Data on crystals that contain arsenic: effective electron mass, formation energy, effective hole mass and band gap

The table below gives the effective electron mass, formation energy, effective hole mass and band gap of 12 crystals that contain arsenic, calculated with r2SCAN in GPAW 26.7.0.

```
crystal               electron mass (mₑ)  formation energy (eV/atom)  hole mass (mₑ)  band gap (eV)
AlGaIn2Sb2As2 (Pmm2)               0.035                       −0.32            0.08            0.4
Ga6SbAs5 (P31m)                    0.060                       −0.40            0.13            0.6
AlGa4As5 (R3m)                     0.065                       −0.49            0.14            1.1
Ga4As3P (Cm)                       0.073                       −0.47            0.15            1.2
Al7Ga2InSb6As4 (Pm)                0.104                       −0.36            0.21            0.8
Al2SbAs (P-4m2)                    0.187                       −0.42            0.22            1.1
MgGeAsP (P-4)                      0.655                       −0.38            0.25            1.6
Al6As5P (P3m1)                     0.325                       −0.65            0.29            1.8
Al3As2P (P3m1)                     0.322                       −0.67            0.30            1.7
BaCd2AsP (P4mm)                    0.237                       −0.64            0.39            0.6
Al3AsP2 (Pmm2)                     0.304                       −0.71            0.43            1.6
Ag3AsS3 (R3c)                      0.471                       −0.18            0.55            1.3
```

Where the effective electron mass is larger, the effective hole mass is generally larger too. The tendency does not hold for MgGeAsP and Al3AsP2. Here the crystal with the larger effective electron mass, MgGeAsP (0.655 mₑ against 0.304 mₑ), has the smaller effective hole mass (0.25 mₑ against 0.43 mₑ).